### Table of mean nearest-neighbour distance, minimum direct gap and density for crystals of four elements

Listed below are 8 crystals of four elements together with their mean nearest-neighbour distance, minimum direct gap and density. All values were calculated with vdW-DF2 using SIESTA 5.4.2.

| crystal | mean nearest-neighbour distance (Å) | minimum direct gap (eV) | density (g/cm³) |
|---|---|---|---|
| RbKCd2F6 (Fm-3m) | 2.45 | 3.096 | 4.168 |
| ZrHfPb2O6 (Cm) | 2.18 | 2.834 | 8.316 |
| Zr2HfGeO8 (Cm) | 2.04 | 2.751 | 5.393 |
| Sr2ZrTiO6 (Pmna) | 2.16 | 1.915 | 4.895 |
| LiInTl2F6 (Fm-3m) | 2.34 | 3.949 | 6.602 |
| RbKCa2F6 (Fm-3m) | 2.45 | 6.042 | 2.868 |
| Ba2TaBiO6 (Pmm2) | 2.18 | 2.246 | 6.633 |
| Ba2TaBiO6 (R-3) | 2.23 | 2.752 | 7.349 |

For RbKCa2F6, a minimum direct gap of 6.042 eV is calculated, which is the largest in the table. The smallest minimum direct gap is that of Sr2ZrTiO6, 1.915 eV. In general, the mean nearest-neighbour distance is larger where the minimum direct gap is larger. An exception is found for ZrHfPb2O6 and Ba2TaBiO6 (R-3): the minimum direct gap of ZrHfPb2O6 is larger (2.834 eV against 2.752 eV), yet its mean nearest-neighbour distance is smaller (2.18 Å against 2.23 Å).